The table lists the mean nearest-neighbour distance and lattice parameter c of 8 crystals of space group P6_3mc that contain carbon. All values were calculated with r2SCAN+D3(BJ) in the unnamed plane-wave code.

\begin{tabular}{lrr}
\hline
crystal & mean nearest-neighbour distance (Å) & c (Å) \\
\hline
CuCNO & 1.3444 & 10.962 \\
CuCSN & 1.4661 & 10.903 \\
CuSeCN & 1.5057 & 11.178 \\
MoSiC2 & 1.9228 & 11.091 \\
ZrSiC2 & 1.9672 & 11.220 \\
VBiC2 & 2.0147 & 14.140 \\
TaBiC2 & 2.1158 & 14.764 \\
NbBiC2 & 2.1199 & 14.705 \\
\hline
\end{tabular}

The lattice parameter c tends to follow the mean nearest-neighbour distance. When the mean nearest-neighbour distance is larger, the lattice parameter c is mostly larger. CuCSN and CuCNO go against this trend. CuCSN has the larger mean nearest-neighbour distance of the two, 1.4661 Å against 1.3444 Å. Yet its lattice parameter c is smaller: 10.903 Å against 10.962 Å. The mean lattice parameter c is 14.536 Å for the 3 crystals that contain bismuth. It is 11.071 Å for the remaining ones. Not all of these crystals may be possible to make. The calculations do not settle this, and some exist only on paper.